## Crystals of space group P3m1 that contain phosphorus and their computed formation energy and volume per atom

For 19 crystals of space group P3m1 that contain phosphorus, the following table gives the formation energy and volume per atom. These values come from calculations with PBE+D3(BJ), carried out in VASP. The column for mean atomic mass stands apart from the rest, because it is determined by the formula rather than obtained from the calculations.

| crystal | formation energy (eV/atom) | mean atomic mass (u) | volume per atom (Å³) |
|---|---|---|---|
| LiPO2 | -1.5443 | 17.5 | 11.819 |
| AlGaPN | -0.4625 | 35.4 | 15.242 |
| AlB2P3 | 0.0880 | 23.6 | 15.258 |
| Al3In3P2N4 | -0.4080 | 45.3 | 15.299 |
| NbPBr | -0.5159 | 67.9 | 20.032 |
| SnPF | -0.6908 | 56.2 | 20.258 |
| PtPI | -0.2139 | 117.7 | 21.083 |
| Cu2PI | 0.1183 | 71.2 | 21.288 |
| NbPI | -0.3701 | 83.6 | 21.848 |
| Zn2PCl | -0.4213 | 49.3 | 22.145 |
| TaPI | -0.3597 | 112.9 | 22.203 |
| AlInAsP | -0.2856 | 61.9 | 24.043 |
| Bi2PSe3 | -0.1812 | 114.3 | 25.692 |
| BiAsPI | -0.0590 | 110.4 | 26.310 |
| Al2As3P4N3 | 0.2162 | 37.1 | 26.610 |
| ScBiPI | -0.3627 | 103.0 | 26.866 |
| Cd2PCl | -0.3327 | 72.8 | 27.666 |
| BiPTe2 | 0.0144 | 123.8 | 27.877 |
| Hg2PCl | -0.1095 | 116.9 | 28.493 |

The two ends of the table in volume per atom are Hg2PCl, with 28.493 Å³, and LiPO2, with 11.819 Å³, the former having the largest volume per atom and the latter the smallest volume per atom. The table suggests that the volume per atom follows the mean atomic mass in the same direction, so that a higher mean atomic mass generally goes along with a larger volume per atom. Compare PtPI with Al2As3P4N3: PtPI has the higher mean atomic mass, 117.7 u against 37.1 u, while its volume per atom of 21.083 Å³ is smaller than the 26.610 Å³ of Al2As3P4N3. A close similarity in mean atomic mass does not guarantee one in volume per atom. PtPI (117.7 u) and Hg2PCl (116.9 u) are a case in point, with a volume per atom of 21.083 Å³ and 28.493 Å³. Along Zn2PCl 22.145 Å³, Cd2PCl 27.666 Å³, Hg2PCl 28.493 Å³, where only one element changes down its group, the volume per atom increases from each crystal to the next.

A calculation of this sort does not establish that a crystal can be made, and some of the crystals considered here exist only on paper.